### Data set on crystals of space group I-4m2 that contain arsenic, with lattice parameter a and elastic constant C11

This entry records lattice parameter a and elastic constant C11 of 8 crystals of space group I-4m2 that contain arsenic. The values were calculated with PET-MAD-S 1.6+D3(BJ), using UPET.

| crystal | a (Å) | C11 (GPa) |
|---|---|---|
| In5SbAs4 | 4.35 | 91 |
| In3As2P | 4.25 | 100 |
| Ga3In2SbAs4 | 4.15 | 105 |
| Al2InAs3 | 4.09 | 119 |
| AlGa2As3 | 3.99 | 130 |
| Al5As3P2 | 3.94 | 141 |
| GaIn2As2N | 3.92 | 143 |
| Al2BAsP2 | 3.63 | 176 |

The two rankings, by lattice parameter a and by elastic constant C11, ran exactly opposite. The largest lattice parameter a was found for In5SbAs4, at 4.35 Å. The smallest lattice parameter a was that of Al2BAsP2, at 3.63 Å. A mean lattice parameter a of 4.15 Å was found for the 5 crystals that contain indium, and of 3.85 Å for the others.